I ran PBE calculations in VASP for 15 point defects in crystals that contain rhodium, and the table below gives the distance to the site's neighbours, change in volume per atom and maximum atomic spin moment that came out of them.

| crystal | crystal structure | defect | mean distance to neighbours (Å) | change in volume (%) | max. spin moment of an atom (μB) |
|---|---|---|---|---|---|
| PtRhO4 | Cmmm | Fe-doped, cell of 24 atoms | 1.914 | -2.60 | 1.34 |
| Al2CuRh | P4/mmm | 25% Fe | 2.523 | -1.75 | 0.22 |
| RhF3 | R-3c | 16.7% O | 1.872 | -0.78 | 0.36 |
| RhAgO2 | R-3m | 14.3% Mn | 1.943 | -0.65 | 3.90 |
| Rh2S3 | R-3c | Ni-doped, cell of 30 atoms | 2.342 | -0.57 | 0.51 |
| Al4CuRh | I422 | Mn-doped, cell of 24 atoms | 2.543 | -0.46 | 1.98 |
| AlAgRhRu | F-43m | Fe-doped, cell of 32 atoms | 2.682 | -0.10 | 2.88 |
| Co3Rh2Ru | P3m1 | 8.33% Ni | 2.586 | 0.10 | 1.78 |
| Ti2Co3Rh3 | P-4m2 | 8.33% Ni | 2.612 | 0.14 | 0.82 |
| LiRhO2 | Fd-3m | Co-doped, cell of 32 atoms | 2.166 | 0.81 | 1.98 |
| Fe5CoRh4 | P4/m | 6.67% Pt | 2.703 | 1.09 | 3.15 |
| Al4CoRhRu2 | P4/mmm | 12.5% Mo | 2.657 | 1.14 | 1.23 |
| CoRh | WC type | 8.33% Pd | 2.681 | 1.32 | 1.96 |
| Al2CoRh | P4/mmm | 12.5% Zn | 2.579 | 1.44 | 0.37 |
| AlRh | CsCl type | 25% Mo | 2.642 | 5.07 | 1.13 |

Fe5CoRh4 with 6.67% Pt comes out with the largest distance to the site's neighbours in the table (2.703 Å), and RhF3 with 16.7% O with the smallest distance to the site's neighbours (1.872 Å). The distance to the site's neighbours follows the change in volume per atom fairly well, in the sense that crystals whose change in volume per atom is larger mostly have a larger distance to the site's neighbours too. Not every pair fits, though. Al2CoRh with 12.5% Zn has a change in volume per atom of 1.44 % and Fe-doped AlAgRhRu one of -0.10 %, so Al2CoRh with 12.5% Zn is the one with the larger change in volume per atom, and still its distance to the site's neighbours of 2.579 Å is smaller than the 2.682 Å of Fe-doped AlAgRhRu. AlRh with 25% Mo is likewise out of line when set next to Fe5CoRh4 with 6.67% Pt. It has the larger change in volume per atom of the two (5.07 %, against 1.09 % for Fe5CoRh4 with 6.67% Pt), while its distance to the site's neighbours of 2.642 Å is smaller than the 2.703 Å found for Fe5CoRh4 with 6.67% Pt. Among the crystals that contain oxygen, of which there are 3, the mean distance to the site's neighbours comes to 2.008 Å. The other crystals have a mean of 2.535 Å.